### Density of states near the Fermi level, work function and surface energy of films that contain niobium, calculated values

Listed in this table are 16 films that contain niobium, together with their density of states near the Fermi level, work function and surface energy. All values were calculated with PBE using GPAW.

```
crystal         crystal structure    film  DOS within 0.2 eV of the Fermi level (states/eV per atom)  work function (eV)  surface energy (J/m²)
NbVC2(110)                 P4/mmm   6.5 Å                                                        0.6                 3.7                   1.31
TiNbSi2(010)                 Immm   6.8 Å                                                        0.8                 3.8                   1.30
Nb2AlC(11-20)            P6_3/mmc   7.8 Å                                                        0.6                 3.5                   2.61
TaNbCN(11-20)                 R3m   9.5 Å                                                        0.5                 3.8                   2.65
NbV(010)                     Cmmm   4.6 Å                                                        1.5                 4.4                   2.08
TiNbO4(010)                  Cmmm  13.7 Å                                                        0.6                 4.4                   0.42
NbMo(100)                    Cmmm   9.7 Å                                                        1.3                 3.7                   3.08
Hf2TaNbC4(010)               C2/m   6.4 Å                                                        0.4                 3.7                   3.35
ZrNbN2(11-20)               P-6m2   4.6 Å                                                        0.8                 3.6                   2.30
NbVN2(11-20)                 P3m1   4.7 Å                                                        0.5                 3.6                   1.26
TiTaNbC3(110)                I4mm   8.9 Å                                                        0.3                 3.7                   1.46
HfNbCN(110)                P4/mmm   6.7 Å                                                        0.4                 3.0                   1.49
TaNbC(11-20)                 P3m1   7.8 Å                                                        0.6                 3.5                   3.23
TaNb2P3(11-20)              P-6m2   8.3 Å                                                        0.5                 4.1                   2.38
Ta2NbRu3(110)              P4/mmm   6.5 Å                                                        0.8                 4.5                   2.28
Ta2NbGe6(001)                C222  20.4 Å                                                        0.6                 4.4                   1.73
```

The work function and the surface energy do not appear to be related in any systematic way here. The highest surface energy in the table belongs to Hf2TaNbC4(010) (3.35 J/m²). The lowest is that of TiNbO4(010) (0.42 J/m²).